The following table holds the density of states near the Fermi level and density of 16 crystals that contain niobium. All values come from calculations with r2SCAN+D3(BJ)-ATM in the unnamed code.

\begin{tabular}{lrrr}
\hline
crystal & structure & DOS within 0.2 eV of the Fermi level (states/eV per atom) & density (g/cm³) \\
\hline
NbSe2 & P6\_3/mmc & 0.891 & 6.15 \\
NbO2 & P6\_3/mmc & 0.726 & 5.57 \\
Nb2SeS & P-6m2 & 0.693 & 7.45 \\
NbMo3N4 & P4/mmm & 0.673 & 8.89 \\
Nb3Sb2 & R-3m & 0.650 & 8.20 \\
NbS & NiAs type & 0.643 & 6.72 \\
Nb2Se3 & P2\_1/m & 0.455 & 6.93 \\
NbWSeS3 & P3m1 & 0.447 & 6.41 \\
NbSnS4 & P2/m & 0.443 & 4.27 \\
NbSi2Bi & P6\_3mc & 0.423 & 5.62 \\
NbWO4 & P-6m2 & 0.412 & 7.92 \\
Ti3NbN4 & P4/mmm & 0.406 & 6.22 \\
NbW2CN2 & Cm & 0.301 & 13.31 \\
NbSiO4 & Cmmm & 0.188 & 5.33 \\
NbSiAs & P4/nmm & 0.184 & 6.77 \\
Nb2PdSe2S4 & C2/m & 0.164 & 5.23 \\
\hline
\end{tabular}

In this table the density and the density of states near the Fermi level show no clear relation. Averaging over the 3 crystals that contain nitrogen, we obtain a density of 9.47 g/cm³. The remaining crystals average 6.35 g/cm³. NbO2 and NbSi2Bi have nearly the same density (5.57 g/cm³ and 5.62 g/cm³), but clearly different values of the density of states near the Fermi level (0.726 states/eV per atom and 0.423 states/eV per atom). The largest value of the density belongs to NbW2CN2 (13.31 g/cm³) and the smallest to NbSnS4 (4.27 g/cm³).